We calculated densities of states near the Fermi level for 10 crystals of three elements. The runs used LDA in CP2K. Results are in the table. The input structures had already been relaxed using PBEsol. Mean atomic mass is included for reference. It is derived from the formula alone.

| crystal | structure | mean atomic mass (u) | DOS within 0.2 eV of the Fermi level (states/eV per atom) |
|---|---|---|---|
| Na6CS | P-6m2 | 22.8 | 0.21 |
| AlGaO3 | cubic perovskite | 28.9 | 0.44 |
| Ti5Al2C3 | R-3m | 32.9 | 0.33 |
| Ti2AlC | P6_3/mmc | 33.7 | 0.33 |
| MnFeCo | P3m1 | 56.6 | 1.43 |
| LaAg3Si2 | P6/mmm | 86.4 | 0.42 |
| CuAg2Sn | P2_1/m | 99.5 | 0.25 |
| Ga2GeTe4 | I-4m2 | 103.2 | 0.56 |
| MnCrBi2 | Pnnm | 131.2 | 0.60 |
| Pb2TeS | Imma | 143.5 | 0.27 |

The density of states near the Fermi level ranges from 0.21 states/eV per atom for Na6CS to 1.43 states/eV per atom for MnFeCo. The mean atomic mass does not follow the density of states near the Fermi level in any clear way in this set.